## Computed volume per atom and density, crystals that contain zirconium

Calculated values of volume per atom and density follow for 18 crystals that contain zirconium. Method: OFR2. Program: VASP 6.6.1.

| crystal | structure | volume per atom (Å³) | density (g/cm³) |
|---|---|---|---|
| ZrPb2 | P2_1/m | 24.770 | 11.299 |
| ZrHfPb4 | P-1 | 24.566 | 12.376 |
| ZrTe | Pnma | 24.112 | 7.535 |
| Zr2TiIn | P4/mmm | 20.915 | 6.850 |
| ZrAlAu | half-Heusler | 20.406 | 8.549 |
| ZrTeO | P4/nmm | 19.825 | 6.556 |
| Zr2TiZn | P4/mmm | 19.108 | 6.424 |
| Zr2InN | P6_3/mmc | 17.200 | 7.513 |
| ZrSeO | P4/nmm | 14.736 | 6.994 |
| ZrTi2O | Cmmm | 14.599 | 5.771 |
| ZrHf2TiN2 | Amm2 | 14.578 | 9.950 |
| KSrZr2O6 | P4/mmm | 14.317 | 4.699 |
| Ba2ZrTiO6 | Fm-3m | 13.556 | 6.244 |
| Zr4CN3 | I4/mmm | 12.183 | 7.138 |
| ZrHfCN | R3m | 12.159 | 10.097 |
| ZrHfNb2N4 | P3m1 | 11.086 | 9.578 |
| ZrTaNb2N4 | P3m1 | 10.849 | 9.835 |
| ZrHfTi2N4 | Pmm2 | 10.579 | 8.270 |

No clear pattern links the volume per atom to the density among these crystals. The density follows from two quantities: the mean atomic mass and the volume per atom. Their ratio, in u per Å³, times 1.6605 gives g/cm³. The density ranges from 4.699 g/cm³ for KSrZr2O6 to 12.376 g/cm³ for ZrHfPb4.